Below are density, formation energy and mean nearest-neighbour distance of 9 crystals of space group Pmm2. The values come from rev-vdW-DF2 calculations run in VASP. Mean atomic mass follows directly from composition and needs no calculation.

```
crystal,density (g/cm³),formation energy (eV/atom),mean nearest-neighbour distance (Å),mean atomic mass (u)
TaW2MoTe8,9.0,-0.16,2.74,139
Nb2WMoTe8,8.0,-0.29,2.75,124
Cd4TeSeS2,6.0,-0.36,2.71,90
ReWMo2Se8,8.1,-0.51,2.53,99
TaW2MoSe8,8.5,-0.64,2.55,106
Mo3SnS8,4.8,-0.69,2.44,55
TaW2MoS8,6.9,-1.04,2.42,75
AlCoBi2O6,7.8,-1.71,1.93,60
ZrMnBr2O2,4.5,-2.17,2.27,56
```

Formation energy is highest for TaW2MoTe8, at −0.16 eV/atom, and lowest for ZrMnBr2O2, at −2.17 eV/atom. In most pairs of crystals, the one with the larger mean nearest-neighbour distance also has the higher formation energy.

The tendency does not hold for Nb2WMoTe8 and TaW2MoTe8. Despite a larger mean nearest-neighbour distance (2.75 Å against 2.74 Å), Nb2WMoTe8 has a lower formation energy, −0.29 eV/atom against −0.16 eV/atom. For the 6 crystals that contain molybdenum, the mean formation energy comes to −0.56 eV/atom. The other crystals give −1.41 eV/atom.